## Data on band gap, mean nearest-neighbour distance and density for crystals of space group R-3m

Calculations with rVV10 in VASP give the band gap, mean nearest-neighbour distance and density of 9 crystals of space group R-3m, collected in the table. Unlike the other columns, the mean atomic mass comes directly from the formula, not from the calculations.

\begin{tabular}{lrrrr}
\hline
crystal & band gap (eV) & mean nearest-neighbour distance (Å) & mean atomic mass (u) & density (g/cm³) \\
\hline
Ta2Si4C5 & 0.00 & 1.9724 & 49 & 6.952 \\
NaGaO2 & 2.76 & 2.1405 & 31 & 4.818 \\
GaAgO2 & 0.00 & 2.1841 & 52 & 7.332 \\
PbS2 & 0.00 & 2.8018 & 90 & 6.152 \\
GeTe & 0.00 & 2.8175 & 100 & 5.512 \\
Sc2GeTe4 & 0.73 & 2.9381 & 96 & 5.276 \\
Sc2SnTe4 & 0.42 & 2.9923 & 103 & 5.351 \\
Sc2PbTe4 & 0.58 & 3.0029 & 115 & 5.912 \\
SnI2 & 1.58 & 3.2383 & 124 & 4.927 \\
\hline
\end{tabular}

Crystals with a higher mean atomic mass tend to have a larger mean nearest-neighbour distance as well. The trend does not hold for Ta2Si4C5 and NaGaO2. Although the mean atomic mass of Ta2Si4C5 is higher (49 u versus 31 u), its mean nearest-neighbour distance, 1.9724 Å, is smaller than that of NaGaO2, 2.1405 Å. The largest mean nearest-neighbour distance belongs to SnI2 (3.2383 Å), the smallest to Ta2Si4C5 (1.9724 Å).